**Crystals that contain boron, calculated mean nearest-neighbour distance, maximum atomic spin moment and formation energy**

Below are mean nearest-neighbour distance, maximum atomic spin moment and formation energy of 9 crystals that contain boron, all computed with PBEsol in VASP.

```json
[
  {"crystal": "TiMnB2O6", "structure": "R-3", "mean nearest-neighbour distance (Å)": 1.519, "max. spin moment of an atom (μB)": 4.383, "formation energy (eV/atom)": -2.46},
  {"crystal": "Co2B", "structure": "Fddd", "mean nearest-neighbour distance (Å)": 2.085, "max. spin moment of an atom (μB)": 0.992, "formation energy (eV/atom)": -0.31},
  {"crystal": "CrFeB2", "structure": "Pmc2_1", "mean nearest-neighbour distance (Å)": 1.950, "max. spin moment of an atom (μB)": 1.417, "formation energy (eV/atom)": -0.47},
  {"crystal": "Y2Fe3CoB4", "structure": "C222", "mean nearest-neighbour distance (Å)": 2.162, "max. spin moment of an atom (μB)": 0.400, "formation energy (eV/atom)": -0.53},
  {"crystal": "La3Fe4Ru4B6", "structure": "Fmm2", "mean nearest-neighbour distance (Å)": 2.223, "max. spin moment of an atom (μB)": 1.299, "formation energy (eV/atom)": -0.38},
  {"crystal": "Fe3CoB4", "structure": "Pm", "mean nearest-neighbour distance (Å)": 1.951, "max. spin moment of an atom (μB)": 1.194, "formation energy (eV/atom)": -0.45},
  {"crystal": "Ba2CoB6O12", "structure": "R-3", "mean nearest-neighbour distance (Å)": 1.521, "max. spin moment of an atom (μB)": 2.606, "formation energy (eV/atom)": -2.48},
  {"crystal": "CoNiB", "structure": "Aem2", "mean nearest-neighbour distance (Å)": 2.094, "max. spin moment of an atom (μB)": 0.618, "formation energy (eV/atom)": -0.31},
  {"crystal": "MnCo2B", "structure": "Pnma", "mean nearest-neighbour distance (Å)": 2.050, "max. spin moment of an atom (μB)": 2.644, "formation energy (eV/atom)": -0.27}
]
```

The largest maximum atomic spin moment belongs to TiMnB2O6 (4.383 μB), the smallest to Y2Fe3CoB4 (0.400 μB). The maximum atomic spin moment is mostly smaller where the mean nearest-neighbour distance is larger. Against this tendency, the mean nearest-neighbour distance of La3Fe4Ru4B6 exceeds that of Co2B (2.223 Å against 2.085 Å), while its maximum atomic spin moment is larger: 1.299 μB against 0.992 μB. The mean nearest-neighbour distance of TiMnB2O6 (1.519 Å) is close to that of Ba2CoB6O12 (1.521 Å). Their maximum atomic spin moments, 4.383 μB and 2.606 μB, are not. For the 4 crystals that contain iron, the mean maximum atomic spin moment comes to 1.077 μB. The remaining crystals give 2.249 μB. Whether each of these crystals can be made is not shown by such calculations, and some are known only on paper.